## Calculated maximum zone-centre phonon frequency without LO shift and mean nearest-neighbour distance of crystals that contain ruthenium

Using Quantum ESPRESSO at the PBE level, we obtain the maximum zone-centre phonon frequency without LO shift and mean nearest-neighbour distance for 8 crystals that contain ruthenium. The table below summarizes them.

```
crystal      structure  max. phonon at Γ, no LO shift (cm⁻¹)  mean nearest-neighbour distance (Å)
RuGe         CsCl type                                 153.8                                 2.63
AlAgRhRu         F-43m                                 255.8                                 2.68
RuTe2             Pnnm                                 232.2                                 2.66
TaRu         CsCl type                                 136.8                                 2.75
ZrRu3C           Pm-3m                                 507.8                                 2.21
NbRu         CsCl type                                 121.8                                 2.75
NiRuSi    half-Heusler                                 280.4                                 2.39
Li2AlRu          F-43m                                 441.6                                 2.59
```

On the whole, the maximum zone-centre phonon frequency without LO shift falls as the mean nearest-neighbour distance rises, although the trend admits exceptions. Compare AlAgRhRu with RuGe. The mean nearest-neighbour distance of AlAgRhRu is larger (2.68 Å against 2.63 Å), while its maximum zone-centre phonon frequency without LO shift is higher (255.8 cm⁻¹ against 153.8 cm⁻¹).